# The mean nearest-neighbour distance, surface energy and band gap of films that contain oxygen

The mean nearest-neighbour distance, surface energy and band gap of 12 films that contain oxygen were calculated with AM05 by means of SIESTA 5.4.2. The values are reported in the table below.

| crystal | crystal structure | film | mean nearest-neighbour distance (Å) | surface energy (J/m²) | band gap (eV) |
|---|---|---|---|---|---|
| SiO2(0001) | P3_121 | 10.9 Å | 1.61 | 2.434 | 3.75 |
| Ti2O3(0001) | R-3c | 9.3 Å | 1.93 | 1.819 | 0.00 |
| HfO2(110) | I4_1/amd | 5.7 Å | 1.95 | 1.543 | 4.11 |
| LiVO2(11-20) | R-3m | 5.5 Å | 1.89 | 1.308 | 0.00 |
| In2O3(0001) | R-3c | 9.8 Å | 2.10 | 1.140 | 1.48 |
| LaLuO3(11-20) | P3m1 | 7.5 Å | 2.18 | 1.137 | 3.24 |
| LiTaO3(11-20) | R-3 | 7.9 Å | 1.91 | 1.078 | 4.11 |
| Cu2O(111) | Pn-3m | 4.9 Å | 1.84 | 0.957 | 0.77 |
| RbLaO2(11-20) | R-3m | 5.6 Å | 2.45 | 0.956 | 1.97 |
| Ta2O5(010) | Cmmm | 6.6 Å | 1.92 | 0.746 | 1.75 |
| AgAsO2(001) | C2 | 12.6 Å | 1.92 | 0.316 | 2.32 |
| CsClO3(11-20) | R3m | 12.7 Å | 1.86 | 0.136 | 4.91 |

When the entries are compared, no systematic connection is found between the band gap and the surface energy.